## Crystals of space group Cmcm: calculated volume per atom and density

The volume per atom and density of 10 crystals of space group Cmcm are listed below. They were computed with MACE 0.3.16, using MACE-MPA-0.

```
crystal,volume per atom (Å³),density (g/cm³)
HfTiNbN3,10.832,9.231
ThGa4Co,17.863,8.829
BaPb,42.592,6.716
CsPbI3,48.878,4.898
Li4PbO4,11.500,4.796
SrCaTi2O6,11.873,4.468
CrHO2,8.684,4.063
Na2Ge2Se5,28.901,3.742
VNiO3,14.279,3.666
Al6Ni,15.314,3.417
```

For these crystals, the volume per atom and the density appear unrelated. The relation used here is simple. Density equals mean atomic mass over volume per atom. For u and Å³, a factor of 1.6605 converts the result to g/cm³. The mean density is 4.248 g/cm³ for the 4 crystals that contain oxygen. It is 6.139 g/cm³ for the remaining crystals.